## Table of elastic constant C11 and shear modulus for crystals of space group R3m

The table lists the elastic constant C11 and shear modulus of 15 crystals of space group R3m, calculated with PBEsol in the unnamed code.

```
crystal      C11 (GPa)  shear modulus (GPa)
Al2In3P5           129                 36.5
Al7As6P            136                 40.4
Si3Ge4Pb           110                 31.8
ZrNbSn2O6          209                 39.2
SnPb3Te2Se2         87                 29.2
Mg2Zn2TeSe3         79                 18.8
MnInAsSe            89                 18.6
GaInAsN            153                 38.0
ZnAlAsS            129                 36.9
HfTiN2             325                 86.7
B5SbAs3P           305                120.3
Ga2In5P7           123                 35.8
Ga2In3As3P2        111                 33.0
ZrTiSnPbO6         232                 42.0
TaWC               494                 97.4
```

Crystals with a higher elastic constant C11 mostly have a higher shear modulus as well. The tendency does not hold for ZrNbSn2O6 and Al7As6P. Although the elastic constant C11 of ZrNbSn2O6, 209 GPa, is higher than that of Al7As6P, 136 GPa, its shear modulus of 39.2 GPa is lower than the 40.4 GPa of Al7As6P.

The highest shear modulus in the table belongs to B5SbAs3P, at 120.3 GPa, and the lowest to MnInAsSe, at 18.6 GPa. Averaged over the 3 crystals that contain selenium, the shear modulus is 22.2 GPa. For the rest it is 53.2 GPa.